## Comparing Young's modulus, effective hole mass and mean nearest-neighbour distance among crystals of space group Pmc2_1

The table below lists the Young's modulus, effective hole mass and mean nearest-neighbour distance of 10 crystals of space group Pmc2_1. All values were calculated with PBEsol in the unnamed plane-wave code.

| crystal | Young's modulus (GPa) | hole mass (mₑ) | mean nearest-neighbour distance (Å) |
|---|---|---|---|
| HfTiPb2N4 | 92 | 0.605 | 2.051 |
| HfTiO4 | 62 | 3.724 | 1.890 |
| AlCdNO | 140 | 1.050 | 1.921 |
| MoSnO5 | 29 | 3.934 | 1.839 |
| GaAlP2 | 121 | 0.344 | 2.358 |
| HfWO5 | 33 | 2.658 | 1.843 |
| ZnBeTe2 | 78 | 0.322 | 2.478 |
| ZnBeS2 | 118 | 0.574 | 2.154 |
| MgZnSe2 | 52 | 0.378 | 2.472 |
| SrLi2CdSb2 | 35 | 0.236 | 2.901 |

- The table suggests an inverse connection between effective hole mass and mean nearest-neighbour distance. Crystals with a larger effective hole mass usually show a smaller mean nearest-neighbour distance.
- Not every crystal fits this picture. For HfTiO4 the effective hole mass is 3.724 mₑ, which is larger than the 2.658 mₑ of HfWO5, but for HfWO5 the mean nearest-neighbour distance is 1.843 Å, and that of HfTiO4, 1.890 Å, is larger.
- Of the crystals in the table, MoSnO5 has the largest effective hole mass, 3.934 mₑ, and SrLi2CdSb2 has the smallest, 0.236 mₑ.
- Of the crystals in the table, 4 contain oxygen. Their mean effective hole mass is 2.841 mₑ, whereas the remaining crystals have a mean of 0.410 mₑ.